Exercise: c-axis Drude plasma energy, basal-plane phonon-limited resistivity at 300 K and formation energy for crystals of space group P-3m1

This exercise uses 11 crystals of space group P-3m1. Their c-axis Drude plasma energy, basal-plane phonon-limited resistivity at 300 K and formation energy come from calculations with PBEsol in the unnamed plane-wave code.

| crystal | c-axis Drude plasma energy (eV) | basal-plane phonon-limited resistivity at 300 K (μΩ cm) | formation energy (eV/atom) |
|---|---|---|---|
| LiTiS2 | 2.0 | 58.64 | −1.53 |
| Hf2TiSi3 | 2.9 | 23.54 | −0.56 |
| CaAl2Ga2 | 4.0 | 21.67 | −0.18 |
| Hf2CO | 4.3 | 56.05 | −1.77 |
| NiAgSn2 | 4.8 | 7.19 | −0.16 |
| NiAuSn2 | 5.0 | 8.64 | −0.28 |
| NiCuSn2 | 5.9 | 5.56 | −0.19 |
| AuPdSn2 | 6.2 | 10.89 | −0.39 |
| CuPdSn2 | 6.2 | 7.42 | −0.31 |
| IrRu | 7.1 | 7.65 | −0.02 |
| ZrTi2N3 | 7.4 | 17.18 | −1.88 |

LiTiS2 has the highest basal-plane phonon-limited resistivity at 300 K in the table, 58.64 μΩ cm. The lowest basal-plane phonon-limited resistivity at 300 K belongs to NiCuSn2, with 5.56 μΩ cm. As a rule, the basal-plane phonon-limited resistivity at 300 K is lower in the crystals whose formation energy is higher. The rule is not strict. CaAl2Ga2 has a higher formation energy than CuPdSn2 (−0.18 eV/atom against −0.31 eV/atom). Yet its basal-plane phonon-limited resistivity at 300 K is higher: 21.67 μΩ cm against 7.42 μΩ cm. The tendency fails for IrRu and NiCuSn2 too. For IrRu, the formation energy is −0.02 eV/atom. For NiCuSn2, it is −0.19 eV/atom. So IrRu has the higher formation energy. But the basal-plane phonon-limited resistivity at 300 K of IrRu is 7.65 μΩ cm, and that of NiCuSn2 is 5.56 μΩ cm. The basal-plane phonon-limited resistivity at 300 K of IrRu is therefore higher. On average, the basal-plane phonon-limited resistivity at 300 K is 7.94 μΩ cm for the crystals that contain tin, of which there are 5. It is 30.79 μΩ cm for the rest. Consider NiCuSn2 5.56 μΩ cm, NiAgSn2 7.19 μΩ cm, NiAuSn2 8.64 μΩ cm. Only one element is replaced, by the next one down the group. The basal-plane phonon-limited resistivity at 300 K goes up every time.